Films that contain gallium compared by electron affinity, ionisation energy and band gap

This table covers 14 films that contain gallium. The electron affinity, ionisation energy and band gap shown for each were calculated with LDA, with CP2K as the code. The geometries come from an earlier relaxation with PBEsol.

\begin{tabular}{lrrrrr}
\hline
crystal & crystal structure & film & electron affinity (eV) & ionisation energy (eV) & band gap (eV) \\
\hline
Ga5SbAs2P2(010) & Cm & 6.0 Å & 5.00 & 5.1 & 0.146 \\
ScGaN2(11-20) & R-3m & 4.7 Å & 4.01 & 4.2 & 0.169 \\
Ga5As2P3(11-20) & R3m & 5.9 Å & 5.10 & 5.3 & 0.234 \\
VGaC2(11-20) & P6\_3mc & 6.6 Å & 4.38 & 4.8 & 0.458 \\
AlGa2As3(11-20) & P3m1 & 10.1 Å & 4.39 & 5.1 & 0.717 \\
Ga2InSbAs2(11-20) & P3m1 & 8.4 Å & 4.05 & 4.9 & 0.803 \\
GaInSb2(11-20) & P3m1 & 8.9 Å & 4.00 & 4.9 & 0.905 \\
GaP(110) & zinc blende & 21.1 Å & 4.46 & 5.4 & 0.936 \\
Ga3Bi2P(100) & Imm2 & 4.2 Å & 3.93 & 4.9 & 0.988 \\
AlGa3As3P(11-20) & R3m & 7.9 Å & 4.21 & 5.2 & 1.009 \\
GaAlAs2(010) & Cm & 10.0 Å & 4.02 & 5.3 & 1.322 \\
Ga3AlAs4(11-20) & R3m & 4.0 Å & 3.78 & 5.4 & 1.599 \\
Ga2S3(010) & Cc & 9.6 Å & 4.43 & 6.1 & 1.721 \\
ScGaO3(100) & C2/m & 6.3 Å & 3.46 & 7.0 & 3.564 \\
\hline
\end{tabular}

The largest band gap in the table belongs to ScGaO3(100) (3.564 eV), and the smallest to Ga5SbAs2P2(010) (0.146 eV). Broadly speaking, the crystals whose ionisation energy is higher are also the ones whose band gap is larger. The trend does not hold for Ga5As2P3(11-20) and Ga3Bi2P(100). The ionisation energy is 5.3 eV for Ga5As2P3(11-20) and 4.9 eV for Ga3Bi2P(100), while the band gap is 0.234 eV for Ga5As2P3(11-20), which is smaller than the 0.988 eV of Ga3Bi2P(100).